In VASP, we ran LDA calculations on 13 crystals of space group P-1. The table holds the resulting lattice parameter b, formation energy and band gap.

```
crystal      b (Å)  formation energy (eV/atom)  band gap (eV)
HfWSiGeO8     5.38                       -2.77          0.000
HfGe2SnO8     5.44                       -2.49          2.208
HfGeSn2O8     5.58                       -2.49          2.061
Sc2TaNbO8     5.61                       -3.55          3.710
Ca4HfSn3O12   5.65                       -2.97          3.437
KLi4NbO5      5.80                       -2.56          4.060
Al5Cu2        6.01                       -0.10          0.000
WSe3          6.23                       -0.09          0.000
Si5Pb         6.55                        0.21          0.000
TaVCdO6       6.78                       -2.58          2.110
VCdBiO6       6.79                       -1.71          0.681
CsZnBP2O8     7.67                       -2.58          5.175
Pb2SeS        8.41                       -0.57          0.000
```

Crystals with a higher formation energy tend to have a smaller band gap. Not every pair fits. Take HfGe2SnO8 (formation energy -2.49 eV/atom, band gap 2.208 eV) and HfWSiGeO8 (formation energy -2.77 eV/atom, band gap 0.000 eV): HfGe2SnO8 has the higher formation energy, yet its band gap is larger. Of all crystals in the table, Si5Pb has the highest formation energy (0.21 eV/atom), and Sc2TaNbO8 has the lowest formation energy (-3.55 eV/atom).